# Results for films that contain caesium: ionisation energy, surface energy and electron affinity

The following table holds results for 11 films that contain caesium, namely their ionisation energy, surface energy and electron affinity. These were computed with PBE in the unnamed plane-wave code.

| crystal | crystal structure | film | ionisation energy (eV) | surface energy (J/m²) | electron affinity (eV) |
|---|---|---|---|---|---|
| Cs2SnI6(111) | Fm-3m | 13.9 Å | 5.7 | 0.04 | 5.2 |
| CsKPtBr3Cl3(11-20) | R3m | 7.5 Å | 6.6 | 0.07 | 4.7 |
| Cs2O(11-20) | R-3m | 4.3 Å | 2.1 | 0.08 | 1.3 |
| CsAuBr3(100) | I4/mmm | 15.9 Å | 6.2 | 0.08 | 5.1 |
| Cs4PBr(11-20) | R-3m | 15.6 Å | 1.9 | 0.11 | 1.9 |
| CsAu(110) | CsCl type | 6.2 Å | 3.8 | 0.12 | 2.0 |
| Cs6InAs3(010) | P2_1/m | 9.7 Å | 1.9 | 0.16 | 1.8 |
| CsVAs2Te7(100) | C2 | 5.3 Å | 4.7 | 0.16 | 4.4 |
| Cs2BrCl(10-10) | R-3m | 7.4 Å | 5.0 | 0.18 | 1.4 |
| Cs2TlMoF6(110) | Fm-3m | 10.1 Å | 3.1 | 0.21 | 2.4 |
| Cs2YAgF6(110) | Fm-3m | 10.0 Å | 5.9 | 0.23 | 3.3 |

- As a general tendency, the electron affinity and the ionisation energy rise together: crystals whose electron affinity is larger usually have a higher ionisation energy.
- One exception is Cs2TlMoF6(110) compared with Cs2BrCl(10-10): its electron affinity is larger, 2.4 eV against 1.4 eV, but its ionisation energy of 3.1 eV is lower than the 5.0 eV of Cs2BrCl(10-10).
- The comparison of Cs2SnI6(111) with CsKPtBr3Cl3(11-20) gives a further exception. Although Cs2SnI6(111) reaches a larger electron affinity of 5.2 eV, compared with 4.7 eV for CsKPtBr3Cl3(11-20), its ionisation energy (5.7 eV) is lower than that of CsKPtBr3Cl3(11-20) (6.6 eV).
- Of the crystals in the table, Cs2SnI6(111) has the largest electron affinity, at 5.2 eV, and Cs2O(11-20) has the smallest, at 1.3 eV.